# Tantalum-doped crystals, calculated density of states near the Fermi level, distance to the site's neighbours and change in volume per atom

The table below lists density of states near the Fermi level, distance to the site's neighbours and change in volume per atom for 8 tantalum-doped crystals, calculated with rev-vdW-DF2 in VASP 6.6.1.

```
crystal    crystal structure                      defect  DOS within 0.4 eV of the Fermi level (states/eV per atom)  mean distance to neighbours (Å)  change in volume (%)
TiMoSe4                P-6m2  Ta-doped, cell of 24 atoms                                                        0.5                             2.59                   0.8
VWS4                   P-6m2  Ta-doped, cell of 24 atoms                                                        0.3                             2.43                   1.8
HfTeSe                 P-6m2  Ta-doped, cell of 24 atoms                                                        0.6                             2.65                  −1.7
ZrPtSe2S2               P3m1  Ta-doped, cell of 24 atoms                                                        0.2                             2.55                  −1.6
HfMoTeSe3               P3m1  Ta-doped, cell of 24 atoms                                                        0.5                             2.61                   0.7
NbMoSe4                P-6m2  Ta-doped, cell of 24 atoms                                                        0.4                             2.59                   0.0
NbWSe4                 P-3m1  Ta-doped, cell of 36 atoms                                                        0.5                             2.60                   0.6
TiPtS4                 P-3m1  Ta-doped, cell of 24 atoms                                                        0.3                             2.47                   1.1
```

Distance to the site's neighbours generally follows density of states near the Fermi level: crystals whose density of states near the Fermi level is higher mostly have a larger distance to the site's neighbours. The tendency does not hold for Ta-doped VWS4 and Ta-doped ZrPtSe2S2. With density of states near the Fermi level values of 0.3 states/eV per atom and 0.2 states/eV per atom, the distance to the site's neighbours of Ta-doped VWS4 is smaller: 2.43 Å against 2.55 Å. The largest distance to the site's neighbours in the table belongs to Ta-doped HfTeSe at 2.65 Å, the smallest to Ta-doped VWS4 at 2.43 Å.